### Band gap, ionisation energy and electron affinity of films with (100) faces: calculated values

The following table presents the band gap, ionisation energy and electron affinity of 14 films with (100) faces, as calculated with r2SCAN using GPAW 26.7.0.

| crystal | crystal structure | film | band gap (eV) | ionisation energy (eV) | electron affinity (eV) |
|---|---|---|---|---|---|
| Si2GeSnC2(100) | I-4m2 | 3.5 Å | 0.502 | 4.08 | 3.6 |
| AlGa4As5(100) | Imm2 | 6.0 Å | 0.579 | 5.37 | 4.8 |
| CdBiS2Br(100) | C2/m | 19.9 Å | 1.093 | 5.25 | 4.2 |
| HfGeO4(100) | Cmmm | 9.7 Å | 1.194 | 8.01 | 6.8 |
| SiGe4(100) | C2/m | 11.5 Å, H-capped | 1.276 | 4.70 | 3.4 |
| SiGe(100) | Ama2 | 7.8 Å, H-capped | 1.395 | 4.72 | 3.3 |
| TlS(100) | I4/mcm | 7.7 Å | 1.686 | 6.04 | 4.4 |
| Li2GePbS4(100) | I-42m | 16.2 Å | 2.232 | 6.47 | 4.2 |
| Si3Ge(100) | Pmn2_1 | 5.9 Å, H-capped | 2.446 | 5.31 | 2.9 |
| MgCd2S3(100) | Pmn2_1 | 6.1 Å | 2.624 | 6.26 | 3.6 |
| NaNO2(100) | Imm2 | 8.9 Å | 2.625 | 5.70 | 3.1 |
| HfO2(100) | Pca2_1 | 7.8 Å | 4.601 | 7.45 | 2.8 |
| SrBrF(100) | P4/nmm | 4.2 Å | 5.470 | 7.38 | 1.9 |
| SiO2(100) | rutile | 12.6 Å | 5.660 | 8.98 | 3.3 |

- The largest electron affinity in the table belongs to HfGeO4(100), with 6.8 eV. The smallest electron affinity is that of SrBrF(100), with 1.9 eV.
- As a rule, though with some deviations, the crystals whose electron affinity is larger are those whose band gap is smaller.
- A counterexample is provided by TlS(100) and Si2GeSnC2(100). With an electron affinity of 4.4 eV, TlS(100) exceeds the 3.6 eV of Si2GeSnC2(100) in this respect, yet its band gap is larger: 1.686 eV, as opposed to 0.502 eV for Si2GeSnC2(100).